We calculated the change in volume per atom and distance to the site's neighbours of 15 point defects in crystals that contain strontium with MACE-MPA-0+D3(BJ) in MACE. The results are collected in the table below.

| crystal | crystal structure | defect | change in volume (%) | mean distance to neighbours (Å) |
|---|---|---|---|---|
| Sr6SiGeO2 | Imm2 | 12.5% N | 0.80 | 2.507 |
| SrTiO3 | cubic perovskite | 25% Bi | 8.45 | 2.136 |
| BaSrCd4P4 | C2/m | Ge-doped, cell of 30 atoms | 0.95 | 2.724 |
| Sr2In2O5 | Ima2 | S-doped, cell of 36 atoms | 2.47 | 2.442 |
| Ba3SrNb2O9 | P-3m1 | Ti-doped, cell of 30 atoms | −1.68 | 1.845 |
| Sr3LiSbO6 | R-3c | Zn-doped, cell of 44 atoms | 0.81 | 2.240 |
| SrCaF4 | R-3m | In-doped, −1.5% biaxial strain in the (0001) plane, cell of 24 atoms | 0.55 | 2.406 |
| BaSrZr2O6 | I-42m | Ta-doped, cell of 40 atoms | −0.98 | 2.022 |
| Sr3Al2O6 | I4/mmm | S-doped, cell of 44 atoms | 3.48 | 2.196 |
| SrZrO3 | Pnma | 4.17% P | 2.61 | 2.392 |
| Sr2SnO4 | Cmce | Pb-doped, cell of 28 atoms | 2.78 | 2.170 |
| SrAl4O7 | C2/c | Cd-doped, cell of 48 atoms | 1.98 | 2.158 |
| Sr2Hf7O16 | R-3 | Nb-doped, cell of 25 atoms | −0.53 | 2.032 |
| Sr2SnS4 | Ama2 | 6.25% Cl | −0.26 | 2.510 |
| SrCa2F6 | I4/mmm | 10% In | 0.37 | 2.442 |

There is no clear trend linking the distance to the site's neighbours to the change in volume per atom in this set of crystals. SrTiO3 with 25% Bi has the largest change in volume per atom, 8.45 %. Ti-doped Ba3SrNb2O9 has the smallest, −1.68 %.